### Calculated maximum atomic spin moment and gap between filled and empty levels of point defects in crystals that contain bromine

The table lists the maximum atomic spin moment and gap between filled and empty levels of 7 point defects in crystals that contain bromine, all calculated with r2SCAN+D3(BJ) in the unnamed plane-wave code. The calculations used structures previously relaxed with PBE+D3(BJ).

| crystal | crystal structure | defect | max. spin moment of an atom (μB) | gap between filled and empty levels (eV) |
|---|---|---|---|---|
| Ta2Br5Cl3 | Cm | Li interstitial, cell of 31 atoms | 0.2 | 0.00 |
| Cd2BrCl3 | P3m1 | S-doped, cell of 24 atoms | 0.5 | 0.14 |
| NaLiNb2Br12 | Pc | S-doped, cell of 32 atoms | 0.3 | 0.51 |
| ZrHfBr8 | P2 | Te-doped, cell of 40 atoms | 0.4 | 0.70 |
| Nb2Br5Cl3 | Cm | Nb vacancy, cell of 29 atoms | 0.5 | 0.82 |
| VBrCl | Cm | Br vacancy, cell of 35 atoms | 2.5 | 1.19 |
| Te6Br2O11 | Cmcm | O interstitial, cell of 39 atoms | 1.4 | 1.62 |

The gap between filled and empty levels ranged from 0.00 eV for the Li interstitial in Ta2Br5Cl3 to 1.62 eV for the O interstitial in Te6Br2O11. The gap between filled and empty levels tended to follow the maximum atomic spin moment. Crystals whose maximum atomic spin moment was larger generally showed a larger gap between filled and empty levels. The tendency did not hold for S-doped Cd2BrCl3 and Te-doped ZrHfBr8. S-doped Cd2BrCl3 had a maximum atomic spin moment of 0.5 μB and a gap between filled and empty levels of 0.14 eV, while Te-doped ZrHfBr8 had 0.4 μB and 0.70 eV, so the larger maximum atomic spin moment came with the smaller gap between filled and empty levels.